Results for elemental crystals, density and volume per atom

For 11 elemental crystals I computed the density and volume per atom with PBE in the unnamed code, and the results are collected in the table below.

| crystal | structure | density (g/cm³) | volume per atom (Å³) |
|---|---|---|---|
| Y | R-3m | 4.55 | 32.4 |
| Co | P6/mmm | 8.14 | 12.0 |
| Cr | bcc | 7.48 | 11.6 |
| Ba | hcp | 3.72 | 61.2 |
| Ca | bcc | 1.58 | 42.1 |
| K | C2/m | 0.88 | 73.8 |
| Sb | fcc | 7.35 | 27.5 |
| Cu | P-3m1 | 8.79 | 12.0 |
| Bi | diamond | 7.17 | 48.4 |
| Sc | diamond | 2.10 | 35.6 |
| Ir | I4/mmm | 21.32 | 15.0 |

Looking at the density, the extremes are Ir at 21.32 g/cm³ and K at 0.88 g/cm³. As a rough rule in this table, the density is lower for crystals whose volume per atom is larger, although not every pair follows it. This does not hold for Ir and Cr: the volume per atom of Ir is larger (15.0 Å³ compared with 11.6 Å³), but its density is higher, 21.32 g/cm³ against 7.48 g/cm³. Although Ir has the larger volume per atom, it is the denser of the two because its atoms are heavier on average, 192.2 u against 52.0 u for Cr. Since density is mean atomic mass divided by volume per atom, that difference in mass accounts for it. Ba and Ca also go against the trend: Ba has the larger volume per atom (61.2 Å³ against 42.1 Å³), yet its density is higher, at 3.72 g/cm³ compared with 1.58 g/cm³ for Ca. Even with a larger volume per atom, Ba is denser than Ca, because the atoms in Ba are heavier on average (137.3 u against 40.1 u). Density is mean atomic mass divided by volume per atom, so the mass difference is what decides it.